Results for crystals that contain nitrogen: formation energy and density of states near the Fermi level

Below are formation energy and density of states near the Fermi level of 12 crystals that contain nitrogen, all computed with rev-vdW-DF2 using VASP 6.6.1.

| crystal | structure | formation energy (eV/atom) | DOS within 0.2 eV of the Fermi level (states/eV per atom) |
|---|---|---|---|
| Zr3CN2 | I4/mmm | -1.67 | 0.28 |
| AuBIN | P3m1 | 0.68 | 0.26 |
| VCoN2Cl2 | P-6m2 | -0.35 | 0.95 |
| Ti3CN2 | I4/mmm | -1.64 | 0.36 |
| AlBAsN | R3m | -0.64 | 0.15 |
| InB3N4 | Pmm2 | -0.16 | 0.10 |
| CoNiN2Cl2 | Amm2 | 0.22 | 0.53 |
| RuBPN | P-6m2 | 0.33 | 0.54 |
| Ga2InSbN2 | P3m1 | -0.05 | 0.20 |
| Zr3N | P6_322 | -1.04 | 0.70 |
| MnPb2N2 | I4/mmm | 0.51 | 0.27 |
| GaAuIN | R3m | 0.13 | 0.34 |

In this set, the density of states near the Fermi level does not follow the formation energy in any clear way.